All Debye temperature and minimum optical phonon frequency values in the following table come from GFN1-xTB calculations in tblite. The table covers 15 crystals that contain arsenic.

| crystal | structure | elastic Debye temperature (K) | min. optical phonon at Γ (cm⁻¹) |
|---|---|---|---|
| B4AsN3 | P-43m | 1179.58 | 366.33 |
| Al3AsP2 | P-3m1 | 432.63 | 107.79 |
| Al4As2PN | I-4 | 404.53 | 83.31 |
| Al7AsP6 | Cm | 457.99 | 72.85 |
| AlGa2AsP2 | I-4m2 | 360.77 | 72.06 |
| Ga4SbAsP2 | I-42m | 300.12 | 62.66 |
| AlGa2As2P | I-4m2 | 319.01 | 60.92 |
| Al2Ga4As3P3 | Cm | 339.82 | 56.53 |
| In4AsN3 | P-43m | 200.28 | 47.55 |
| In4AsP3 | Cm | 237.88 | 32.78 |
| AlIn2AsP2 | I-4m2 | 261.06 | 32.33 |
| Ga6SbAs5 | Cm | 267.43 | 26.88 |
| Al5InAs5P | Cm | 287.79 | 18.73 |
| Al2In3As3P2 | R3m | 234.45 | 17.05 |
| In4As3P | Pmm2 | 187.03 | 12.57 |

A higher minimum optical phonon frequency tends to come with a higher Debye temperature here, although the pattern is not strict. Among the exceptions I count In4AsN3 and Al5InAs5P. Here the crystal with the higher minimum optical phonon frequency, In4AsN3 (47.55 cm⁻¹ against 18.73 cm⁻¹), has the lower Debye temperature (200.28 K against 287.79 K).

I also find an exception in Ga4SbAsP2 and Al2Ga4As3P3. With a higher minimum optical phonon frequency than Al2Ga4As3P3 (62.66 cm⁻¹ versus 56.53 cm⁻¹), Ga4SbAsP2 still has a lower Debye temperature, 300.12 K versus 339.82 K. The highest Debye temperature in the table belongs to B4AsN3 (1179.58 K), the lowest to In4As3P (187.03 K). Calculations of this kind do not tell us whether all of these crystals can be made, and some of them exist only on paper.